Every value in the table below is a calculated one: the unnamed code was used with PBE+D3(BJ) to obtain the lattice parameter b, lattice parameter a, density and band gap of 6 crystals of space group Pm that contain arsenic.

| crystal | b (Å) | a (Å) | density (g/cm³) | band gap (eV) |
|---|---|---|---|---|
| Al3B5As8 | 3.30 | 6.200 | 4.71 | 0.00 |
| SbAs7 | 3.85 | 6.676 | 6.10 | 0.00 |
| SbAs3Te3Se3 | 3.98 | 6.941 | 6.21 | 0.00 |
| As4Se2S2BrCl3 | 3.68 | 7.878 | 4.21 | 1.23 |
| As2SeSBrCl | 3.70 | 8.015 | 4.40 | 1.24 |
| As4Se2S2Br3Cl | 3.71 | 8.041 | 4.58 | 1.17 |

The mean band gap is 1.21 eV for the 3 crystals that contain sulfur and 0.00 eV for all other crystals in the table. The density runs against the band gap here. In most pairs of crystals, the one with the larger band gap has the lower density. As2SeSBrCl and As4Se2S2BrCl3 are an example that does not fit. Although the band gap of As2SeSBrCl is larger (1.24 eV, versus 1.23 eV for As4Se2S2BrCl3), its density is higher (4.40 g/cm³, versus 4.21 g/cm³).